A look at transverse speed of sound, Poisson's ratio, Young's modulus and maximum atomic spin moment in crystals that contain manganese

Calculations with PBEsol in the unnamed plane-wave code give the transverse speed of sound, Poisson's ratio, Young's modulus and maximum atomic spin moment of 10 crystals that contain manganese, collected in the table below.

```
crystal,transverse speed of sound (km/s),Poisson's ratio,Young's modulus (GPa),max. spin moment of an atom (μB)
MnFeC2O6 (R-3),2.673,0.3895,78.0,4.10
Sr2MnO3 (Immm),3.486,0.2327,162.2,2.75
MnFe2Ge (Heusler),2.647,0.3811,173.9,2.52
MnTe (Cmc2_1),1.304,0.3996,24.9,4.01
MnCoC2O6 (R-3),3.438,0.3161,127.4,4.07
MnCo5Pd2 (I4/mmm),3.184,0.2870,257.0,3.11
MnInGe (P4/nmm),2.513,0.2690,127.6,2.25
MnCo2 (cubic Laves),2.940,0.3290,189.0,3.34
MnInAsSe (R3m),1.907,0.3446,49.9,4.28
VMn2Si (Heusler),4.446,0.2637,356.9,0.48
```

By and large, the higher the Young's modulus, the smaller the maximum atomic spin moment. MnCo5Pd2 and MnInGe go against this tendency. MnCo5Pd2 has the higher Young's modulus (257.0 GPa against 127.6 GPa), yet its maximum atomic spin moment is larger than that of MnInGe: 3.11 μB compared with 2.25 μB.

Also at odds with the tendency are MnFeC2O6 and MnTe. Of the two, MnFeC2O6 has the higher Young's modulus, at 78.0 GPa against 24.9 GPa for MnTe, and yet its maximum atomic spin moment of 4.10 μB is larger than the 4.01 μB of MnTe. MnInAsSe tops the list for maximum atomic spin moment with 4.28 μB, while VMn2Si comes last with 0.48 μB.